Table of formation energy and mean nearest-neighbour distance for crystals that contain hafnium

For 14 crystals that contain hafnium, the formation energy and mean nearest-neighbour distance given below were calculated with SevenNet-0 using SevenNet. Mean atomic masses in the table follow from the formulas and are not outputs of the calculations.

```
crystal             mean atomic mass (u)  formation energy (eV/atom)  mean nearest-neighbour distance (Å)
BaSrZrHfO6 (Pmmm)                  59.07                       -3.33                                 2.26
CaSc2HfO6 (P4/mmm)                 40.45                       -2.82                                 2.14
ZrHfCN (P2_1/m)                    73.93                       -1.41                                 2.29
ZrHf2GeO8 (P-42m)                  54.07                       -3.05                                 1.97
HfTiNb2N4 (P2/m)                   58.52                       -1.39                                 2.18
Hf3Ta9In10 (C2/m)                 150.56                        0.11                                 2.87
ZrHfN (Cmmm)                       94.57                       -1.26                                 2.24
HfSnO4 (P4/mmm)                    60.20                       -2.45                                 2.22
Hf4Ta2In5 (C2/c)                  150.00                       -0.05                                 2.93
HfTiO4 (P2_1)                      48.39                       -3.26                                 2.00
HfNi5 (F-43m)                      78.66                       -0.36                                 2.48
HfCdO3 (C2/m)                      67.78                       -2.50                                 2.08
Hf3O8 (Cmmm)                       60.31                       -2.53                                 2.09
HfSnO4 (C2/m)                      60.20                       -2.61                                 2.07
```

- Among the crystals listed, Hf4Ta2In5 has the largest mean nearest-neighbour distance, at 2.93 Å, and ZrHf2GeO8 the smallest mean nearest-neighbour distance, at 1.97 Å.
- The formation energy and the mean nearest-neighbour distance tend to rise together in this table.
- One departure from the trend concerns HfCdO3 and BaSrZrHfO6. The formation energy is -2.50 eV/atom for HfCdO3 and -3.33 eV/atom for BaSrZrHfO6, while the mean nearest-neighbour distance is 2.08 Å and 2.26 Å respectively, so the mean nearest-neighbour distance of HfCdO3 is smaller.